**Comparing minimum direct gaps across crystals that contain calcium**

The minimum direct gaps shown below were not measured but calculated, with LDA in FLEUR MaX-R8.1, for 17 crystals that contain calcium. The structures used here were not relaxed with the same method but had been relaxed beforehand with r2SCAN. The mean atomic mass is listed only for comparison, since it can be found from the formula without any calculation.

```
crystal       structure  minimum direct gap (eV)  mean atomic mass (u)
CaGeO3             Pnma                    2.254                    32
KCaI3            P4/mbm                    3.342                    92
Ca6GeO8           Fm-3m                    2.623                    29
CaWO4            I4_1/a                    3.998                    48
CaCl2            rutile                    5.042                    37
CaWSe4           I4_1/a                    0.464                    90
SrCaTe2          P4/mmm                    1.549                    96
CaF2               Pnma                    7.438                    26
CaZn2As2          P-3m1                    0.293                    64
Ca2SiO4          I4/mmm                    4.964                    25
Ca2TiSnO6        P4/mmm                    2.401                    34
Ca2OF2             Cmmm                    3.140                    27
Ca2Si      antifluorite                    0.508                    36
CaBe2As2          P-3m1                    1.274                    42
Ca2Ge              Pnma                    0.284                    51
CaSiF6            Fm-3m                    7.205                    23
CaF2               Pnnm                    6.491                    26
```

As a rule of thumb for this table, a higher mean atomic mass mostly comes with a smaller minimum direct gap, even if not every pair of crystals follows it. The comparison of KCaI3 with Ca2Si goes against the trend. Although KCaI3 has the higher mean atomic mass of the two, 92 u rather than 36 u, its minimum direct gap is larger: 3.342 eV against 0.508 eV.